This page lists the bulk modulus and volume per atom of 11 crystals of space group R-3m. I calculated all values with PET-OMat-S in UPET 0.3.1.

| crystal | bulk modulus (GPa) | volume per atom (Å³) |
|---|---|---|
| CdNiO2 | 157 | 11.4 |
| Mn6GaInC2 | 130 | 11.5 |
| TiNbAl2Co4 | 179 | 12.8 |
| Co2Ni3Si10 | 150 | 13.0 |
| Ti2SiC | 158 | 13.1 |
| CrIn2FeCu4 | 108 | 14.6 |
| CuSbS2 | 73 | 19.0 |
| GdTaP2Cl2 | 66 | 22.2 |
| Hg2TeS | 52 | 25.4 |
| Ca2PCl | 34 | 25.9 |
| Bi2TeSe | 47 | 30.5 |

Sorting by bulk modulus puts the crystals roughly, but not exactly, in order of falling volume per atom. One case against the trend: for Ti2SiC the bulk modulus is 158 GPa and the volume per atom is 13.1 Å³, for Mn6GaInC2 the bulk modulus is 130 GPa and the volume per atom is 11.5 Å³. The higher bulk modulus here comes with the larger volume per atom.

Not every crystal here is known to be makeable. Calculations like these don't answer that question, and some of the crystals exist only on paper.